Calculated values only: minimum direct gap and refractive index of 14 crystals that contain oxygen, obtained with Quantum ESPRESSO at the LDA level. The crystal structures were relaxed beforehand with PBEsol.

| crystal | minimum direct gap (eV) | long-wavelength refractive index |
|---|---|---|
| NaCNO (R3m) | 4.4 | 1.49 |
| NaNO3 (R-3c) | 3.2 | 1.52 |
| MgO (wurtzite) | 3.4 | 1.74 |
| BeO (wurtzite) | 7.6 | 1.76 |
| LiO (P6_3/mmc) | 2.1 | 1.79 |
| CaO2 (I4/mmm) | 2.9 | 1.87 |
| BaSb2O6 (P-31m) | 3.1 | 1.88 |
| BaTiB2O6 (R-3) | 2.6 | 2.05 |
| ZrO2 (I4_1/amd) | 4.1 | 2.12 |
| La2O3 (P-3m1) | 3.8 | 2.20 |
| BaZrO3 (cubic perovskite) | 3.3 | 2.22 |
| LiNbO3 (R3c) | 3.5 | 2.34 |
| ZrO2 (P4_2/nmc) | 4.1 | 2.36 |
| PbTiO3 (P4mm) | 2.2 | 2.68 |

For these entries, minimum direct gap and refractive index appear unrelated. Of all entries, PbTiO3 has the highest refractive index (2.68) and NaCNO the lowest (1.49).